Calculated maximum atomic spin moment, work function and density of states near the Fermi level for 9 films that contain nickel. Method PBEsol, program SIESTA. Structures relaxed beforehand with PBE.

\begin{tabular}{lrrrrr}
\hline
crystal & crystal structure & film & max. spin moment of an atom (μB) & work function (eV) & DOS within 0.2 eV of the Fermi level (states/eV per atom) \\
\hline
MnNi3(111) & Cu3Au type & 8.2 Å & 3.633 & 4.6 & 1.1 \\
Fe2NiRu(110) & P4/mmm & 4.2 Å & 3.112 & 4.5 & 1.4 \\
FeNi3(111) & Cu3Au type & 8.2 Å & 2.932 & 5.0 & 0.9 \\
Ni2Cu3(001) & Immm & 6.3 Å & 0.408 & 4.1 & 1.2 \\
Fe3CoNi2(010) & C2/m & 7.2 Å & 2.976 & 4.4 & 1.1 \\
CoNiRu(11-20) & P3m1 & 5.2 Å & 1.817 & 4.3 & 1.7 \\
Fe3Co2Ni(110) & P4/mmm & 4.1 Å & 2.946 & 4.7 & 0.7 \\
Al2CoNi(110) & P4/mmm & 4.1 Å & 0.001 & 4.7 & 0.8 \\
CoNiSi(110) & half-Heusler & 9.5 Å & 1.575 & 4.5 & 1.6 \\
\hline
\end{tabular}

- The table gives no clear link between work function and maximum atomic spin moment.
- The 4 crystals that contain iron average 2.992 μB in maximum atomic spin moment. The others average 1.487 μB.
- MnNi3(111) has the largest maximum atomic spin moment in the table, 3.633 μB. Al2CoNi(110) has the smallest, 0.001 μB.